The table covers 9 films with (010) faces that contain sulfur. Their band gap and surface energy were obtained from calculations with PBEsol in VASP.

```
crystal,crystal structure,film,band gap (eV),surface energy (J/m²)
HfSnS3(010),Pnma,3.7 Å,2.0,0.41
AgPS3(010),C2/m,6.7 Å,1.8,0.20
GaInS3(010),Cc,13.3 Å,1.5,0.47
SnS(010),Pnma,4.0 Å,1.2,0.34
CuBiS2(010),Pnma,5.8 Å,0.8,0.46
PdSeS(010),P2_1/c,5.7 Å,0.5,0.41
Ge2SeS(010),Cm,5.8 Å,0.5,0.43
Cu2GeS3(010),Cc,16.7 Å,0.4,0.49
TiVS2(010),Pmc2_1,11.6 Å,0.0,1.83
```

Of all entries, the surface energy is highest for TiVS2(010), at 1.83 J/m², and lowest for AgPS3(010), at 0.20 J/m². Across the table, the band gap largely falls as the surface energy rises. Compare GaInS3(010) and PdSeS(010): surface energy 0.47 J/m² and 0.41 J/m², band gap 1.5 eV and 0.5 eV. Despite the higher surface energy, GaInS3(010) has the larger band gap.